Computed maximum shift of a host atom and defect formation energy for carbon interstitials

Here we look at 7 carbon interstitials. For each one, SevenNet-0 calculations in SevenNet gave the maximum shift of a host atom and defect formation energy shown in the table.

<table>
<tr><th>crystal</th><th>crystal structure</th><th>defect</th><th>max. shift of a host atom (Å)</th><th>defect formation energy (eV)</th></tr>
<tr><td>SrRh2</td><td>cubic Laves</td><td>C interstitial, cell of 25 atoms</td><td>0.198</td><td>-0.6</td></tr>
<tr><td>C</td><td>diamond</td><td>C interstitial, cell of 55 atoms</td><td>0.612</td><td>6.5</td></tr>
<tr><td>Y2AlGaNi8</td><td>Cmmm</td><td>C interstitial, cell of 37 atoms</td><td>0.458</td><td>1.0</td></tr>
<tr><td>Hf3N2</td><td>R-3m</td><td>C interstitial, cell of 36 atoms</td><td>0.060</td><td>-1.7</td></tr>
<tr><td>RuB2</td><td>Pmmn</td><td>C interstitial, cell of 25 atoms</td><td>0.256</td><td>3.4</td></tr>
<tr><td>TiNbAlC</td><td>P-3m1</td><td>C interstitial, cell of 33 atoms</td><td>0.163</td><td>1.0</td></tr>
<tr><td>HfTa2Nb3N6</td><td>Amm2</td><td>C interstitial, cell of 25 atoms</td><td>1.202</td><td>2.3</td></tr>
</table>

The defect formation energy ranges from -1.7 eV for the C interstitial in Hf3N2 up to 6.5 eV for the C interstitial in C. In most cases a crystal with a higher defect formation energy than another also has a larger maximum shift of a host atom. The C interstitial in HfTa2Nb3N6 and the C interstitial in C break the rule: the C interstitial in C has a higher defect formation energy (6.5 eV against 2.3 eV) and still a smaller maximum shift of a host atom (0.612 Å against 1.202 Å).